## A table of Fermi velocity and density of states near the Fermi level for crystals of the CsCl type

Collected here are 11 crystals of the CsCl type together with their Fermi velocity and density of states near the Fermi level, as calculated in GPAW 26.7.0 with r2SCAN. The crystal structures had been relaxed beforehand with a different method, PBEsol. The column with the mean atomic mass comes from the formula of each crystal, not from the calculations.

| crystal | mean Fermi velocity (×10⁵ m/s) | DOS within 0.2 eV of the Fermi level (states/eV per atom) | mean atomic mass (u) |
|---|---|---|---|
| AlCu | 9.11 | 0.29 | 45.26 |
| CoPt | 4.58 | 0.81 | 127.01 |
| NiSi | 7.31 | 0.23 | 43.39 |
| PtIr | 3.78 | 1.40 | 193.65 |
| AlCo | 3.27 | 0.35 | 42.96 |
| BeNi | 4.29 | 0.46 | 33.85 |
| MnPd | 7.25 | 0.45 | 80.68 |
| HfW | 5.27 | 1.48 | 181.17 |
| LaTl | 3.12 | 0.75 | 171.64 |
| YCu | 6.39 | 0.54 | 76.23 |
| SrTl | 8.83 | 0.51 | 146.00 |

On the whole, the mean atomic mass is higher where the density of states near the Fermi level is higher, although the rule is not strict. BeNi and AlCu provide a counterexample. The density of states near the Fermi level of BeNi is higher (0.46 states/eV per atom against 0.29 states/eV per atom), but the mean atomic mass of BeNi is lower (33.85 u against 45.26 u). The highest density of states near the Fermi level belongs to HfW (1.48 states/eV per atom) and the lowest to NiSi (0.23 states/eV per atom).